## Computed gap between filled and empty levels and maximum atomic spin moment of selected point defects in crystals that contain oxygen

The following table summarises the gap between filled and empty levels and maximum atomic spin moment of 10 point defects in crystals that contain oxygen, each calculated with r2SCAN as implemented in VASP 6.6.1.

```
crystal    crystal structure                            defect  gap between filled and empty levels (eV)  max. spin moment of an atom (μB)
TiO2                  rutile                          12.5% Br                                     0.000                             0.390
LuScAl2O6              P-3m1        Cl-doped, cell of 30 atoms                                     0.000                             0.241
NbFeO4                  P2/c  H interstitial, cell of 25 atoms                                     0.000                             4.111
Al2O3                   R-3c        Pt-doped, cell of 40 atoms                                     0.000                             0.631
ScTaO4                  P2/c      Sc vacancy, cell of 23 atoms                                     0.000                             0.724
Ba2MnMoO6              Fm-3m  H interstitial, cell of 31 atoms                                     0.000                             4.414
Li3TaO4                I-43m        Mg-doped, cell of 32 atoms                                     0.130                             0.316
ZrO2                P4_2/nmc                          12.5% Ag                                     0.406                             0.282
Ga2O3                   C2/m                          12.5% Ni                                     0.451                             0.880
HfSnO4                  Pmma                           6.25% N                                     1.679                             0.609
```

Knowing the maximum atomic spin moment of a crystal in this set tells one little about its gap between filled and empty levels. Among the crystals in the table, the H interstitial in Ba2MnMoO6 has the largest maximum atomic spin moment (4.414 μB) and Cl-doped LuScAl2O6 has the smallest maximum atomic spin moment (0.241 μB).